The effective electron mass and band gap of 10 crystals that contain lithium were calculated with GLLB-SC by means of GPAW. The values are reported in the table below. The structures used here had previously been relaxed with PBE. It should be borne in mind that the mean atomic mass is determined by the chemical formula alone and was not calculated.

| crystal | structure | electron mass (mₑ) | band gap (eV) | mean atomic mass (u) |
|---|---|---|---|---|
| Cs2LiYCl6 | Fm-3m | 1.4 | 8.5 | 57.44 |
| CsLi3O2 | P-3m1 | 0.6 | 5.6 | 30.95 |
| LiI | NiAs type | 0.3 | 7.0 | 66.92 |
| LiNb2AgO6 | R3 | 2.0 | 4.8 | 39.66 |
| LiYO2 | P2_1/c | 0.5 | 7.6 | 31.96 |
| LiCuO | I4/mmm | 0.8 | 2.8 | 28.83 |
| NaLiSe | half-Heusler | 0.3 | 5.1 | 36.30 |
| NaLi3C2O6 | C2/m | 0.8 | 8.2 | 13.65 |
| NaLiNb2O6 | R3 | 1.5 | 5.6 | 31.17 |
| LiCl | NiAs type | 0.5 | 10.3 | 21.20 |

When the entries are compared, no systematic connection is found between the band gap and the effective electron mass.